### Calcium-doped crystals that contain oxygen: change in volume per atom and distance to the site's neighbours

For 8 calcium-doped crystals that contain oxygen, the change in volume per atom and distance to the site's neighbours were computed at the r2SCAN level in the unnamed code and are listed here.

| crystal | crystal structure | defect | change in volume (%) | mean distance to neighbours (Å) |
|---|---|---|---|---|
| Ba4Zr3O10 | I4/mmm | Ca-doped, cell of 34 atoms | -1.624 | 2.772 |
| LaNiO3 | R-3c | Ca-doped, cell of 40 atoms | -1.318 | 2.616 |
| SrYCoO4 | I4mm | Ca-doped, cell of 35 atoms | -0.930 | 2.561 |
| BaNb4O6 | P4/mmm | Ca-doped, cell of 44 atoms | -0.690 | 2.903 |
| Sr3V2O8 | R-3m | Ca-doped, cell of 52 atoms | -0.578 | 2.484 |
| Ba2Sr2RuMoO8 | Amm2 | Ca-doped, cell of 42 atoms | -0.423 | 2.678 |
| ScNbO4 | P2/c | Ca-doped, cell of 24 atoms | 3.191 | 2.296 |
| ScTaO4 | P2/c | Ca-doped, cell of 24 atoms | 3.248 | 2.292 |

There was a general trend in the table for the change in volume per atom to be smaller when the distance to the site's neighbours was larger. The trend did not hold for Ca-doped BaNb4O6 and Ca-doped LaNiO3: Ca-doped BaNb4O6 had the larger distance to the site's neighbours (2.903 Å, against 2.616 Å for Ca-doped LaNiO3), but its change in volume per atom, -0.690 %, was larger than that of Ca-doped LaNiO3, -1.318 %. The distance to the site's neighbours ranged from 2.292 Å for Ca-doped ScTaO4 to 2.903 Å for Ca-doped BaNb4O6.